Crystals of three elements: bulk modulus and elastic constant C13

Using PBE+D3(BJ) as implemented in VASP, the bulk modulus and elastic constant C13 of 14 crystals of three elements were calculated. The results are shown below.

| crystal | structure | bulk modulus (GPa) | C13 (GPa) |
|---|---|---|---|
| SnPbI6 | R3 | 12 | 7.8 |
| Cd2I3Cl | R-3m | 17 | 7.8 |
| ZrPCl | P3m1 | 32 | 8.5 |
| CdPbI4 | R-3m | 15 | 8.6 |
| GaInSe2 | P-3m1 | 28 | 10.9 |
| HgICl | P-4m2 | 16 | 14.3 |
| ScInSe3 | P3m1 | 37 | 19.2 |
| Sc2Zn2S5 | P-3m1 | 56 | 23.5 |
| Bi4Te3Se3 | R-3m | 39 | 27.3 |
| ReTeS | P-3m1 | 55 | 30.4 |
| Bi2Te2O | P4/nmm | 55 | 37.6 |
| MgSiN2 | R3m | 161 | 62.3 |
| LiInO2 | P4/nmm | 111 | 83.6 |
| CdSiN2 | R3m | 146 | 90.5 |

- As a rule, though with some exceptions, the crystals with the higher elastic constants C13 also have the higher bulk moduli.
- HgICl goes against this trend. Its elastic constant C13 is higher than that of ZrPCl, 14.3 GPa against 8.5 GPa. Yet its bulk modulus is lower, 16 GPa against 32 GPa.
- The bulk modulus ranges from 12 GPa for SnPbI6 to 161 GPa for MgSiN2.